**Calculated elastic constant C13, elastic constant C44 and elastic constant C12 of crystals of space group P-6m2 that contain arsenic**

We ran MACE-MPA-0 calculations in MACE 0.3.16 for 13 crystals of space group P-6m2 that contain arsenic and report their elastic constant C13, elastic constant C44 and elastic constant C12 in the following table.

| crystal | C13 (GPa) | C44 (GPa) | C12 (GPa) |
|---|---|---|---|
| Nb4As2O | 114.7 | 45.33 | 129.29 |
| TbGaAs | 52.2 | 44.79 | 102.87 |
| TbCdAs | 41.0 | 37.41 | 102.32 |
| Mo2AsP | 159.5 | 142.34 | 101.86 |
| Ca3NbAs2C | 33.3 | 18.33 | 66.20 |
| RbCa4AsO3 | 11.3 | 6.82 | 53.98 |
| Mg3BiAs2P | 10.3 | 4.55 | 52.18 |
| CsCa4AsO3 | 14.8 | 10.97 | 50.85 |
| CaCdAsBr | 13.6 | 7.46 | 50.41 |
| CaCdAsCl | 14.3 | 9.97 | 50.09 |
| Y2Be3As4 | 29.1 | 25.42 | 43.96 |
| La2Be3As4 | 28.4 | 22.95 | 41.77 |
| CaCdAsI | 12.4 | 9.70 | 39.12 |

Mo2AsP has the highest elastic constant C44 in the table, 142.34 GPa, and Mg3BiAs2P the lowest, 4.55 GPa. The elastic constant C44 and the elastic constant C13 broadly follow each other in this table: where one is higher, the other is mostly higher. Against the tendency, the elastic constant C13 of Y2Be3As4 is lower than that of Ca3NbAs2C (29.1 GPa against 33.3 GPa), even though Y2Be3As4 has the higher elastic constant C44 (25.42 GPa against 18.33 GPa). Compare Nb4As2O (elastic constant C44 45.33 GPa, elastic constant C13 114.7 GPa) with TbGaAs (elastic constant C44 44.79 GPa, elastic constant C13 52.2 GPa): close in the first, clearly apart in the second.

Whether all of these crystals can be made is not something these calculations answer. Some of them exist only on paper.